### Computed band gaps in a set of crystals of space group P3m1

The table below lists band gaps for 8 crystals of space group P3m1, calculated with revPBE in Quantum ESPRESSO. The structures used were those relaxed previously with r2SCAN, a separate method. The column for mean atomic mass is obtained from the formula of each crystal and not from the calculations.

| crystal | mean atomic mass (u) | band gap (eV) |
|---|---|---|
| InAg | 111.34 | 0.00 |
| Zn3Pb3TeS5 | 92.14 | 0.00 |
| MgCd2HgS4 | 72.24 | 0.89 |
| Zn3Cd3TeS5 | 68.44 | 0.37 |
| MgZnCd2S4 | 55.34 | 1.65 |
| Ga5In3N8 | 50.32 | 0.49 |
| Sc3Ga5N8 | 37.22 | 2.18 |
| Al3Ga5N8 | 33.85 | 2.60 |

In general, the band gap is smaller where the mean atomic mass is higher. Compared with Zn3Cd3TeS5, MgCd2HgS4 has a higher mean atomic mass, 72.24 u against 68.44 u. Its band gap, however, is larger: 0.89 eV against 0.37 eV. For the 3 entries that contain gallium, the mean band gap comes to 1.76 eV. The rest of the table averages 0.58 eV.